### The Young's moduli of crystals of space group Pa-3

UPET was used to compute the Young's moduli of 12 crystals of space group Pa-3 with PET-OMat-S+D3(BJ). The table collects the results. The mean atomic mass is bookkeeping. It follows from the formula of each crystal.

```
crystal	mean atomic mass (u)	Young's modulus (GPa)
BeTe2	88.1	86.04
InHO2	37.0	169.82
GaAs	72.3	97.59
SnO2	50.2	262.30
SrTe2	114.3	12.01
AlAs	51.0	97.54
CaTe2	98.4	27.40
LuHO2	52.0	172.93
ScHO2	19.5	217.15
MgTe2	93.2	64.97
InAs	94.9	64.68
TlHO2	59.3	94.58
```

SnO2 has the highest Young's modulus in the table, at 262.30 GPa. SrTe2 has the lowest, at 12.01 GPa. The mean atomic mass and the Young's modulus tend to move in opposite directions. Where the mean atomic mass is higher, the Young's modulus is usually lower.

GaAs and AlAs go against the trend. The mean atomic mass is 72.3 u for GaAs and 51.0 u for AlAs. But the Young's modulus is 97.59 GPa for GaAs and 97.54 GPa for AlAs, so it is higher for GaAs. By mean atomic mass, SnO2 and AlAs are almost twins, at 50.2 u and 51.0 u. By Young's modulus they are not. It is 262.30 GPa for SnO2 and 97.54 GPa for AlAs. Going down a group gives no clear trend in the Young's modulus here: AlAs 97.54 GPa, GaAs 97.59 GPa, InAs 64.68 GPa. 5 crystals in the table contain oxygen. Their mean Young's modulus is 183.36 GPa. For the rest, it is 64.32 GPa.